For 9 crystals of three elements, the density and mean nearest-neighbour distance were calculated with r2SCAN using VASP, and the values are given below. The mean atomic mass in the table is not a result of the calculations but follows from the formula.

| crystal | structure | density (g/cm³) | mean nearest-neighbour distance (Å) | mean atomic mass (u) |
|---|---|---|---|---|
| CeNiSn | P6_3/mmc | 8.0 | 2.7825 | 106 |
| CuAgSn2 | P3m1 | 8.2 | 2.7515 | 102 |
| KCo2As2 | I4/mmm | 5.3 | 2.5053 | 61 |
| Sn4S7O | R3m | 4.4 | 2.4295 | 60 |
| Ba2GeO4 | I4/mmm | 6.6 | 2.1564 | 59 |
| CaSiAs2 | I-42d | 3.7 | 2.4958 | 55 |
| Al2SbP | P4/mmm | 4.3 | 2.7033 | 52 |
| K2AgF4 | I4/mmm | 3.6 | 2.2784 | 37 |
| SiGe3O8 | C2 | 3.6 | 1.6939 | 31 |

Where the mean atomic mass is higher, the mean nearest-neighbour distance is mostly larger too. One exception is given by Sn4S7O, whose mean atomic mass (60 u) is higher than that of Al2SbP (52 u) while its mean nearest-neighbour distance (2.4295 Å) is smaller than that of Al2SbP (2.7033 Å). The mean nearest-neighbour distance ranges from 1.6939 Å for SiGe3O8 to 2.7825 Å for CeNiSn.